# Single layers: ionisation energy, mean nearest-neighbour distance and effective hole mass

The table gives ionisation energy, mean nearest-neighbour distance and effective hole mass for 9 single layers, calculated with r2SCAN+rVV10 in VASP 6.6.1.

| crystal | ionisation energy (eV) | mean nearest-neighbour distance (Å) | hole mass (mₑ) |
|---|---|---|---|
| PtSnSe2S2 | 6.273 | 2.472 | 0.51 |
| WTe2 | 4.896 | 2.720 | 0.39 |
| GeSnS3 | 5.860 | 2.289 | 1.80 |
| MgSnP2S6 | 5.841 | 2.178 | 0.83 |
| Sn2SeS | 4.766 | 2.611 | 0.15 |
| WMoSe2S2 | 5.710 | 2.445 | 0.50 |
| WSe2 | 5.356 | 2.529 | 0.42 |
| SnS2 | 7.102 | 2.568 | 0.46 |
| SnPS3 | 5.949 | 2.199 | 0.47 |

Of all entries, WTe2 has the largest mean nearest-neighbour distance (2.720 Å) and MgSnP2S6 the smallest (2.178 Å). Where the effective hole mass is larger, the mean nearest-neighbour distance is mostly smaller. An exception is PtSnSe2S2. Its effective hole mass, 0.51 mₑ, is larger than that of SnPS3, 0.47 mₑ, but its mean nearest-neighbour distance, 2.472 Å, is larger than the 2.199 Å of SnPS3.